**Crystals that contain cobalt: density of states near the Fermi level, degree of spin polarisation near the Fermi level and maximum atomic spin moment**

Using FLEUR and PBE, I worked out the density of states near the Fermi level, degree of spin polarisation near the Fermi level and maximum atomic spin moment of 13 crystals that contain cobalt. The results are gathered in the table. Unlike the other values, the mean atomic mass comes straight from the chemical formula.

| crystal | DOS within 0.2 eV of the Fermi level (states/eV per atom) | mean atomic mass (u) | degree of spin polarisation (%) | max. spin moment of an atom (μB) |
|---|---|---|---|---|
| VCo2Pb (Heusler) | 0.99 | 94 | 89.92 | 1.05 |
| FeCoPd2 (I-4m2) | 1.05 | 82 | 72.17 | 3.03 |
| Co3Ni2Pt2 (I4/mmm) | 1.28 | 98 | 69.80 | 1.85 |
| Co3NiCu2 (Cm) | 1.00 | 60 | 66.47 | 1.73 |
| CoCu (Cmmm) | 0.98 | 61 | 66.36 | 1.70 |
| Fe2CoNi (Pmmm) | 1.00 | 57 | 64.66 | 2.64 |
| Fe2Co3Ni3 (P-4m2) | 0.77 | 58 | 57.19 | 2.78 |
| CoPd2Pt (Cm) | 1.12 | 117 | 54.96 | 2.13 |
| TaCoRe (P3m1) | 0.98 | 142 | 48.73 | 1.74 |
| Fe5Co3 (Cmmm) | 0.64 | 57 | 43.28 | 2.65 |
| Fe2CoNiB2 (Fmm2) | 0.93 | 42 | 36.61 | 1.94 |
| CoNi2Ru (C2/m) | 1.49 | 69 | 20.16 | 1.47 |
| FeCoNi2B4 (Pmm2) | 0.45 | 34 | 3.56 | 1.23 |

The largest maximum atomic spin moment in the table belongs to FeCoPd2, at 3.03 μB, and the smallest to VCo2Pb, at 1.05 μB. The degree of spin polarisation near the Fermi level tells me little about the maximum atomic spin moment here. The two do not seem to be related in any clear way.